Calculated electron affinity, band gap and ionisation energy of single layers

The following table contains calculated values of electron affinity, band gap and ionisation energy for 8 single layers. The calculations were carried out in Quantum ESPRESSO with HSE06. For the relaxation of the crystal structures, which was done before these calculations, r2SCAN+D3(BJ) had been used.

```
crystal  electron affinity (eV)  band gap (eV)  ionisation energy (eV)
TiS3                        4.7           1.12                    5.85
ZrS2                        5.1           2.03                    7.12
MoS2                        4.2           2.25                    6.41
SiP                         3.6           2.65                    6.29
ZrNCl                       4.5           2.91                    7.38
CdCl2                       3.7           5.19                    8.88
ScAlCl6                     3.6           5.39                    8.97
BeCl2                       1.2           7.34                    8.50
```

As a rule, crystals with a larger electron affinity are seen to have a smaller band gap, although there are exceptions. The trend does not hold everywhere. Compared with SiP, CdCl2 has a larger electron affinity (3.7 eV against 3.6 eV), but its band gap is larger (5.19 eV against 2.65 eV).